### Screening crystals that contain carbon by density and volume per atom

This screening covered 13 crystals that contain carbon. Their density and volume per atom were computed with MACE-MPA-0 in MACE 0.3.16 and are collected in the table. The mean atomic mass column needs no calculation, since it is fixed by the formula of each crystal.

```
crystal,structure,mean atomic mass (u),density (g/cm³),volume per atom (Å³)
W2C,P-31m,127,16.49,12.745
Hf2CN,C2/m,96,13.10,12.134
ZrTa4C5,R-3m,88,12.65,11.483
Ta2CrC3,Immm,75,12.01,10.364
Hf4Nb2CN5,P-3m1,82,11.82,11.495
Hf2AlC,Imm2,99,10.54,15.595
Zr2CN,Pmmm,52,6.84,12.661
Ge3Sn7C2,P3m1,89,5.35,27.743
Ti7VC4,R3m,36,4.60,13.049
Si4Ge3Sn2C,Cm,58,4.52,21.281
LaCN2Cl,P2_1/m,43,4.45,15.986
Si3GeC2,I-4m2,30,3.76,13.312
CaSbCN,R3m,47,3.56,21.912
```

- The volume per atom ranges from 10.364 Å³ for Ta2CrC3 to 27.743 Å³ for Ge3Sn7C2.
- Crystals with a larger volume per atom tend to have a lower density, though not without exceptions.
- Ge3Sn7C2 goes against the trend when set beside Si3GeC2. Its volume per atom is larger, 27.743 Å³ against 13.312 Å³, while its density is higher, 5.35 g/cm³ against 3.76 g/cm³.
- The higher density of Ge3Sn7C2 despite its larger volume per atom comes from its heavier atoms. On average they weigh 89 u, compared with 30 u in Si3GeC2.
- For the other crystals the mean volume per atom is 13.742 Å³, whereas the 3 crystals that contain germanium average 20.779 Å³.